**On the maximum atomic spin moment and volume per atom of crystals of space group C2 that contain oxygen**

Calculations with PBE+U in VASP 6.6.1 gave the maximum atomic spin moment and volume per atom of 14 crystals of space group C2 that contain oxygen, which are collected in the table below.

| crystal | max. spin moment of an atom (μB) | volume per atom (Å³) |
|---|---|---|
| SrMnBiO4 | 3.92 | 15.03 |
| CaCr2SiO6 | 2.99 | 11.90 |
| Ca7CoPt2O12 | 2.69 | 12.82 |
| Ca4Ni9O17 | 2.06 | 11.38 |
| Mn2Sn2PbO8 | 2.10 | 16.10 |
| SrCoAsO5 | 2.93 | 14.66 |
| V2CoCuO7 | 2.69 | 13.95 |
| NaLi3V4O12 | 0.00 | 16.94 |
| VMn4CdO8 | 4.62 | 12.50 |
| V4MnNiO12 | 4.56 | 14.40 |
| Sr4Fe9O17 | 4.28 | 13.00 |
| RbCoGe3O8 | 3.05 | 17.33 |
| Li4Mn3AlO8 | 3.85 | 9.24 |
| LiFeSb2O7 | 4.30 | 13.42 |

The largest maximum atomic spin moment in the table was that of VMn4CdO8 (4.62 μB), and the smallest was that of NaLi3V4O12 (0.00 μB). The maximum atomic spin moment and the volume per atom did not appear to be related in any clear way for these crystals. The crystals Ca4Ni9O17 and Mn2Sn2PbO8 had nearly the same maximum atomic spin moment (2.06 μB and 2.10 μB) but clearly different values of volume per atom (11.38 Å³ and 16.10 Å³).